**Calculated lattice parameter a and density for crystals with the spinel structure**

We start from a table of 18 crystals with the spinel structure. The columns give the lattice parameter a and density, which were obtained from SevenNet-l3i5 calculations run in SevenNet 0.13.0. Note the difference in kind here: the mean atomic mass comes from the formula alone, not from the calculations.

| crystal | a (Å) | density (g/cm³) | mean atomic mass (u) |
|---|---|---|---|
| ZnIn2Te4 | 12.2028 | 5.888 | 115 |
| ZnIn2Se4 | 11.3097 | 5.610 | 87 |
| ZnIn2S4 | 10.7503 | 4.526 | 60 |
| Al2CuSe4 | 10.5483 | 4.905 | 62 |
| FeNi2S4 | 9.3771 | 4.857 | 43 |
| In2CdO4 | 9.3252 | 6.652 | 58 |
| CaRh2O4 | 8.9901 | 5.665 | 44 |
| Mg2PbO4 | 8.8674 | 6.093 | 46 |
| NaTi2O4 | 8.7172 | 3.664 | 26 |
| Mg2SnO4 | 8.6726 | 4.711 | 33 |
| Li2WO4 | 8.5989 | 5.468 | 37 |
| Fe2CoO4 | 8.5432 | 4.999 | 34 |
| GeFe2O4 | 8.5321 | 5.311 | 35 |
| LiTi2O4 | 8.4682 | 3.646 | 24 |
| Co2GeO4 | 8.4158 | 5.672 | 36 |
| Mg2GeO4 | 8.3494 | 4.228 | 26 |
| Fe2SiO4 | 8.3361 | 4.673 | 29 |
| Mg2SiO4 | 8.1475 | 3.456 | 20 |

In most rows, the mean atomic mass is higher when the lattice parameter a is larger. This is a tendency rather than a strict rule. An exception appears with NaTi2O4 and Co2GeO4. Although NaTi2O4 has the larger lattice parameter a (8.7172 Å against 8.4158 Å), its mean atomic mass of 26 u is lower than the 36 u of Co2GeO4. The largest lattice parameter a in the table belongs to ZnIn2Te4 (12.2028 Å). The smallest belongs to Mg2SiO4 (8.1475 Å).